**Crystals of two elements: density of states near the Fermi level, Fermi velocity, mean nearest-neighbour distance and minimum optical phonon frequency**

Listed here are 17 crystals of two elements with their density of states near the Fermi level, Fermi velocity, mean nearest-neighbour distance and minimum optical phonon frequency, as calculated with PBEsol in VASP 6.6.1.

```
crystal	DOS within 0.2 eV of the Fermi level (states/eV per atom)	mean Fermi velocity (×10⁵ m/s)	mean nearest-neighbour distance (Å)	min. optical phonon at Γ (cm⁻¹)
CuHg3 (Cu3Au type)	0.353	10.985	3.01	35
Ag3Bi (Pmm2)	0.280	10.028	2.92	60
Ge2Sn (antifluorite)	0.628	9.469	2.89	96
InAg3 (P-3m1)	0.292	10.832	2.87	51
InAu3 (Fm-3m)	0.282	13.405	2.86	81
Ag3Pt (I4/mmm)	0.299	8.979	2.82	116
Nb2Mo (I4/mmm)	0.816	5.841	2.76	190
TaGe2 (I4/mmm)	0.273	7.903	2.75	167
AuRh3 (Cu3Au type)	2.005	2.837	2.73	141
In2Cu (antifluorite)	0.337	12.742	2.71	125
TiW2 (I4/mmm)	0.941	4.464	2.70	158
Al3Rh (P4/mmm)	0.397	7.277	2.64	103
TiCu (Pmma)	1.071	2.836	2.61	104
Cu2Pt (Immm)	0.413	6.436	2.59	131
CoRu (P4/nmm)	1.323	3.732	2.49	155
Ni2Au (I4/mmm)	1.289	2.489	2.47	158
BePd2 (I4/mmm)	0.325	8.051	2.39	109
```

No crystal here exceeds the minimum optical phonon frequency of Nb2Mo, which is 190 cm⁻¹, and none falls below that of CuHg3, which is 35 cm⁻¹. On the whole, the Fermi velocity is lower where the minimum optical phonon frequency is higher. Compare TaGe2 and TiCu. Although the minimum optical phonon frequency of TaGe2 (167 cm⁻¹) is higher than that of TiCu (104 cm⁻¹), the Fermi velocity of TaGe2 (7.903 ×10⁵ m/s) is higher than that of TiCu (2.836 ×10⁵ m/s). Taking only the 3 crystals that contain silver, I get a mean minimum optical phonon frequency of 76 cm⁻¹. For the rest the mean is 125 cm⁻¹. The minimum optical phonon frequency hardly differs between Al3Rh (103 cm⁻¹) and TiCu (104 cm⁻¹), yet the Fermi velocity does: 7.277 ×10⁵ m/s against 2.836 ×10⁵ m/s.